Table of volume per atom, maximum atomic spin moment and formation energy for crystals that contain sulfur

This table covers 12 crystals that contain sulfur. For each crystal it gives volume per atom, maximum atomic spin moment and formation energy. The values come from PBE calculations run in GPAW.

| crystal | structure | volume per atom (Å³) | max. spin moment of an atom (μB) | formation energy (eV/atom) |
|---|---|---|---|---|
| MnZnS2 | P3m1 | 21.3 | 4.24 | -0.644 |
| Sc3InFe2S8 | R-3m | 20.9 | 3.19 | -1.176 |
| MnSnS3 | R3 | 21.1 | 3.93 | -0.444 |
| NaMn2InS4 | I-42m | 23.8 | 4.00 | -0.729 |
| La2AlFeS6 | P4/mmm | 20.0 | 2.39 | -1.209 |
| ZnNiSeS | Cm | 19.7 | 0.72 | -0.395 |
| Cs4MnCoS4 | I222 | 33.3 | 4.07 | -0.863 |
| NaCrTeS4 | P2/m | 23.8 | 2.69 | -0.515 |
| Al3Fe3S4O4 | R3m | 13.4 | 3.08 | -1.136 |
| Ca2ZrVS6 | P-3m1 | 22.7 | 0.62 | -1.351 |
| LiMnS2 | R-3m | 16.3 | 3.66 | -0.854 |
| Cs2CoS2 | Ibam | 32.5 | 2.17 | -0.775 |

The maximum atomic spin moment ranges from 0.62 μB for Ca2ZrVS6 to 4.24 μB for MnZnS2. The formation energy does not follow the maximum atomic spin moment in any clear way here.